# Computed defect formation energy and maximum shift of a host atom for oxygen vacancies

For 8 oxygen vacancies, the defect formation energy and maximum shift of a host atom given below were calculated at the r2SCAN level using the unnamed plane-wave code.

| crystal | crystal structure | defect | defect formation energy (eV) | max. shift of a host atom (Å) |
|---|---|---|---|---|
| Mg5Zn2O7 | C2/m | O vacancy (next to 4 Mg and 2 Zn), cell of 55 atoms | 6.056 | 0.38 |
| Ti2NbWO8 | Cm | O vacancy (site 8 of 8), cell of 35 atoms | 4.840 | 0.70 |
| Sr3Ir2O7 | Ccce | O vacancy (site 1 of 3), cell of 47 atoms | 4.005 | 0.32 |
| Nb2CO | Imm2 | O vacancy, cell of 35 atoms | 5.816 | 0.02 |
| Al5HO8 | P6_3mc | O vacancy (site 4 of 4), cell of 27 atoms | 7.359 | 0.18 |
| BaSrTi2O6 | R3m | O vacancy (5-fold site), cell of 29 atoms | 5.786 | 0.27 |
| MgO | rock salt | O vacancy, cell of 53 atoms | 1.456 | 0.01 |
| Sc2AlGaO6 | Cm | O vacancy (next to 2 Al and 1 Sc), cell of 29 atoms | 6.244 | 0.50 |

The largest maximum shift of a host atom in the table belongs to the O vacancy in Ti2NbWO8 (0.70 Å). The smallest belongs to the O vacancy in MgO (0.01 Å). For these crystals, defect formation energy and maximum shift of a host atom vary largely independently of one another.

Each defect is taken to be neutral, and the reference for exchanged atoms is the pure elements.